The table below gives calculated values of the maximum zone-centre phonon frequency without LO shift and mean nearest-neighbour distance for 18 crystals of space group R-3m that contain nitrogen. All calculations used PET-MAD-S 1.6 as implemented in UPET.

| crystal | max. phonon at Γ, no LO shift (cm⁻¹) | mean nearest-neighbour distance (Å) |
|---|---|---|
| Sr2NCl | 393.28 | 2.749 |
| Cd2NF | 417.62 | 2.377 |
| YScN2 | 597.88 | 2.329 |
| InAuN2 | 376.99 | 2.322 |
| Zr7C3N4 | 590.25 | 2.297 |
| Zr3HfN4 | 494.30 | 2.276 |
| ScHfN2 | 575.60 | 2.250 |
| ZrMoN2 | 530.12 | 2.225 |
| Nb2CN | 613.89 | 2.209 |
| Nb3N2 | 483.97 | 2.191 |
| Ti5C2N3 | 638.15 | 2.129 |
| GeSn5N8 | 774.38 | 2.082 |
| Hf5GeN8 | 836.05 | 2.080 |
| Al2Ga5N7 | 749.43 | 2.079 |
| CaSnN2 | 822.20 | 2.044 |
| Si2CN | 675.51 | 2.038 |
| InBN2 | 602.07 | 2.015 |
| Ti5SiN8 | 834.34 | 1.948 |

Sr2NCl shows the largest mean nearest-neighbour distance in the set, 2.749 Å, and Ti5SiN8 the smallest, 1.948 Å. There is a clear tendency for the mean nearest-neighbour distance to be smaller in crystals whose maximum zone-centre phonon frequency without LO shift is higher. One departure from this trend involves YScN2 and Nb3N2: although the maximum zone-centre phonon frequency without LO shift of YScN2 is higher (597.88 cm⁻¹ versus 483.97 cm⁻¹), its mean nearest-neighbour distance, 2.329 Å, is larger than that of Nb3N2, 2.191 Å.